Density and volume per atom across crystals of space group R3m that contain carbon

Calculations with r2SCAN in the unnamed plane-wave code supplied the density and volume per atom for the 13 crystals of space group R3m that contain carbon listed here.

| crystal | density (g/cm³) | volume per atom (Å³) |
|---|---|---|
| TiNbCN | 6.6 | 10.4 |
| TiWBC | 9.9 | 10.6 |
| NbSi6C7 | 3.8 | 10.9 |
| ZrSi4C5 | 3.8 | 11.5 |
| TaNbVC2 | 9.7 | 11.9 |
| HfTaVC2 | 11.6 | 12.5 |
| Ti7VC4 | 4.6 | 13.0 |
| Ti7TaC4 | 5.8 | 13.4 |
| Ti7NbC4 | 4.9 | 13.5 |
| TaC | 11.5 | 13.9 |
| Si3GeSn2C4 | 5.1 | 14.5 |
| ZrC | 5.2 | 16.4 |
| Si5Ge4C | 3.8 | 19.1 |

In the series Ti7VC4 4.6 g/cm³, Ti7NbC4 4.9 g/cm³, Ti7TaC4 5.8 g/cm³, only one element changes, moving down a group of the periodic table, and the density rises at every step. Within this set, volume per atom and density vary without an evident link. A crystal's density is simply the average mass of its atoms divided by the volume each atom occupies. If the mass is given in u and the volume in Å³, a factor of 1.6605 converts the result to g/cm³. Similar volumes per atom of 10.4 Å³ and 10.6 Å³ conceal a clear difference in density between TiNbCN and TiWBC: 6.6 g/cm³ compared with 9.9 g/cm³.